The table below lists the density, volume per atom and formation energy of 10 crystals that contain tantalum, which I calculated with PBEsol in VASP 6.6.1. The column with the mean atomic mass needs no calculation, since the formula already fixes it.

\begin{tabular}{lrrrrr}
\hline
crystal & structure & mean atomic mass (u) & density (g/cm³) & volume per atom (Å³) & formation energy (eV/atom) \\
\hline
Ta2Ru9W & P4/mmm & 121 & 14.198 & 14.185 & -0.1308 \\
TiTaCo9W & P4mm & 79 & 11.638 & 11.213 & -0.2376 \\
TaC & rock salt & 96 & 14.608 & 10.967 & -0.6676 \\
TaPbS2 & P6\_3/mmc & 113 & 8.837 & 21.246 & -0.9397 \\
TaNb2V3N6 & P31m & 50 & 7.194 & 11.611 & -0.9455 \\
TiTaMoP3 & P3m1 & 70 & 7.806 & 14.808 & -0.9704 \\
Ti4TaN5 & P-6m2 & 44 & 7.498 & 9.799 & -1.5581 \\
TaVSb2O10 & Amm2 & 45 & 4.739 & 15.904 & -1.8572 \\
TaRuO4 & Pmmm & 58 & 8.619 & 11.110 & -1.9591 \\
Ta3NbO8 & Immm & 64 & 9.049 & 11.679 & -2.6793 \\
\hline
\end{tabular}

Broadly, I see density and mean atomic mass rising and falling together here, in the sense that a higher density tends to come with a higher mean atomic mass. Compare TiTaCo9W and TaPbS2. The density is 11.638 g/cm³ for TiTaCo9W and 8.837 g/cm³ for TaPbS2, the mean atomic mass 79 u and 113 u. Here the crystal with the higher density has the lower mean atomic mass, contrary to the trend. Density is mass over volume per atom, so TaPbS2 can be less dense than TiTaCo9W with heavier atoms only because each atom takes more room, at 21.246 Å³ against 11.213 Å³. The density ranges from 4.739 g/cm³ for TaVSb2O10 up to 14.608 g/cm³ for TaC.